## Band gap and effective electron mass of crystals of three elements

Values of band gap and effective electron mass for 8 crystals of three elements are given below. They were calculated with GPAW at the LDA level. The geometries used here come from a prior r2SCAN relaxation.

```
crystal                band gap (eV)  electron mass (mₑ)
CsClO3 (R3m)                     5.2               1.490
ScAlN2 (Pca2_1)                  1.6               0.767
Be4SO3 (P-43m)                   2.9               0.696
TiRhAs (half-Heusler)            0.8               0.601
K3InF6 (Fm-3m)                   5.0               0.566
Si4SnC5 (P3m1)                   0.7               0.364
Zn2CdTe3 (Cmc2_1)                0.8               0.065
Zn2CdSe3 (P3m1)                  0.5               0.062
```

Where the band gap is larger, the effective electron mass is mostly larger too. Compare K3InF6 with ScAlN2. The band gap is 5.0 eV for K3InF6 and 1.6 eV for ScAlN2. The effective electron mass is 0.566 mₑ for K3InF6 and 0.767 mₑ for ScAlN2, so K3InF6 has the smaller effective electron mass despite its larger band gap. Of all crystals listed, CsClO3 has the largest effective electron mass (1.490 mₑ) and Zn2CdSe3 the smallest (0.062 mₑ). Measured band gaps are usually larger than those from LDA.